Crystals of space group C2/m: minimum direct gap, effective hole mass and formation energy

Here we collect calculated minimum direct gap, effective hole mass and formation energy for 9 crystals of space group C2/m. The calculations used PBEsol and were run in the unnamed code.

| crystal | minimum direct gap (eV) | hole mass (mₑ) | formation energy (eV/atom) |
|---|---|---|---|
| MgAs2O6 | 2.740 | 2.933 | -1.52 |
| Mg2Nb2O7 | 3.533 | 1.539 | -2.74 |
| Li3Al2GaO6 | 5.430 | 1.321 | -2.54 |
| Y2Si2S7 | 1.829 | 0.783 | -1.20 |
| Sc2AlIn2N5 | 1.597 | 0.714 | -0.93 |
| Sc2Al2InN5 | 1.962 | 0.599 | -1.21 |
| Ba5SeS4 | 2.074 | 0.552 | -2.14 |
| YSc8Ga2InN12 | 0.440 | 0.377 | -1.47 |
| Mg6Se5S | 1.971 | 0.368 | -1.30 |

The formation energy and the minimum direct gap tend to move in opposite directions here: a higher formation energy usually comes with a smaller minimum direct gap. Y2Si2S7 and YSc8Ga2InN12 go against this trend. Y2Si2S7 has the higher formation energy of the two (-1.20 eV/atom against -1.47 eV/atom), yet its minimum direct gap (1.829 eV) is larger than that of YSc8Ga2InN12 (0.440 eV). Of all the crystals listed, Li3Al2GaO6 has the largest minimum direct gap, at 5.430 eV. The smallest value belongs to YSc8Ga2InN12, at 0.440 eV. If we separate out the 3 crystals that contain oxygen, their mean minimum direct gap comes to 3.901 eV, against 1.645 eV for the rest.